# Calculated band gap and lattice parameter a of crystals of space group I-42m that contain selenium

Each row of the table is one of 6 crystals of space group I-42m that contain selenium. The columns give the band gap and lattice parameter a from r2SCAN calculations. GPAW 26.7.0 was used for all of them. Not every crystal in this list is known to be makeable. Calculations of this kind do not settle that. A few exist only on paper.

```
crystal	band gap (eV)	a (Å)
AgAu2PSe4	0.000	5.978
MgAu2GeSe4	0.000	5.884
CdCu2SnSe4	0.000	5.855
ZrZnCu2Se4	1.005	5.743
HfZnCu2Se4	1.175	5.722
TiZnCu2Se4	0.595	5.631
```

A larger lattice parameter a usually means a smaller band gap in this table. The link is a tendency, not an exact one. An exception appears with ZrZnCu2Se4 and TiZnCu2Se4. Of the two, ZrZnCu2Se4 has the larger lattice parameter a: 5.743 Å versus 5.631 Å. Its band gap, however, is larger: 1.005 eV versus 0.595 eV. Consider the 3 crystals that contain zinc. Their lattice parameter a averages 5.699 Å. For all other crystals, the average is 5.906 Å. Of all crystals in the table, AgAu2PSe4 has the largest lattice parameter a, at 5.978 Å. The smallest lattice parameter a belongs to TiZnCu2Se4, at 5.631 Å.